## Calculated mean nearest-neighbour distance, minimum direct gap and effective electron mass for crystals that contain aluminium

For 14 crystals that contain aluminium, the mean nearest-neighbour distance, minimum direct gap and effective electron mass were calculated with r2SCAN, using VASP 6.6.1. The results are given in the following table.

| crystal | structure | mean nearest-neighbour distance (Å) | minimum direct gap (eV) | electron mass (mₑ) |
|---|---|---|---|---|
| AlGaIn6N8 | P3m1 | 2.008 | 0.68 | 0.08 |
| Al2InBiP2 | Cm | 2.457 | 0.93 | 0.10 |
| Sc2AlGaN4 | P3m1 | 1.979 | 3.22 | 0.30 |
| Al5GaN6 | Amm2 | 1.897 | 3.42 | 0.32 |
| LaAl2BiO6 | R32 | 2.012 | 3.32 | 0.33 |
| Y5Al3N8 | C2/m | 2.100 | 1.52 | 0.34 |
| Al3B2P5 | R3m | 2.136 | 1.65 | 0.38 |
| AlB4N5 | R3m | 1.569 | 4.67 | 0.48 |
| KAlSiO4 | P31c | 1.826 | 5.22 | 0.50 |
| Al3GaOs2 | C2 | 2.577 | 1.08 | 0.55 |
| AlGaB2N4 | Cm | 1.668 | 4.48 | 0.62 |
| AlPSe4 | I-4 | 2.251 | 2.00 | 0.66 |
| Zr2Al2O7 | C2/m | 1.809 | 4.11 | 1.27 |
| ScAlO3 | R32 | 1.955 | 5.06 | 2.02 |

The mean nearest-neighbour distance ranges from 1.569 Å for AlB4N5 to 2.577 Å for Al3GaOs2. A larger mean nearest-neighbour distance mostly goes together with a smaller minimum direct gap in this table. AlPSe4 and AlGaIn6N8 do not follow the tendency. The mean nearest-neighbour distance is 2.251 Å for AlPSe4 and 2.008 Å for AlGaIn6N8, so larger for AlPSe4, while the minimum direct gap of AlPSe4 (2.00 eV) is larger than that of AlGaIn6N8 (0.68 eV). A further exception concerns ScAlO3 and Zr2Al2O7. ScAlO3 has the larger mean nearest-neighbour distance of the two (1.955 Å against 1.809 Å), yet its minimum direct gap is larger than that of Zr2Al2O7 (5.06 eV against 4.11 eV). A nearly equal mean nearest-neighbour distance (1.979 Å for Sc2AlGaN4, 1.955 Å for ScAlO3) does not bring an equal minimum direct gap here: the values are 3.22 eV and 5.06 eV.